The density and Young's modulus were calculated for 8 crystals of four elements. The method is MEAM. The program is LAMMPS.

| crystal | structure | density (g/cm³) | Young's modulus (GPa) |
|---|---|---|---|
| MnFe2Co4Ni5 | Pmm2 | 8.571 | 221.41 |
| MnFe2Co2Ni7 | P2/m | 8.552 | 219.53 |
| Mn2FeCoNi12 | I4/mmm | 8.604 | 207.79 |
| Mn2FeCo2Ni7 | Pm | 8.530 | 204.47 |
| MnFe5CoNi | P4/mmm | 7.989 | 183.59 |
| MnFeCoNi2 | Pm | 8.334 | 181.13 |
| Mn2Fe4CoNi | Pmmm | 8.018 | 176.39 |
| MnFe3CoNi3 | P-4m2 | 8.215 | 171.82 |

The largest value of the Young's modulus is 221.41 GPa, for MnFe2Co4Ni5. The smallest is 171.82 GPa, for MnFe3CoNi3. Crystals with a higher Young's modulus mostly have a higher density. Compare MnFe5CoNi and MnFe3CoNi3. MnFe5CoNi has a higher Young's modulus, 183.59 GPa against 171.82 GPa. Yet its density is lower, 7.989 g/cm³ against 8.215 g/cm³.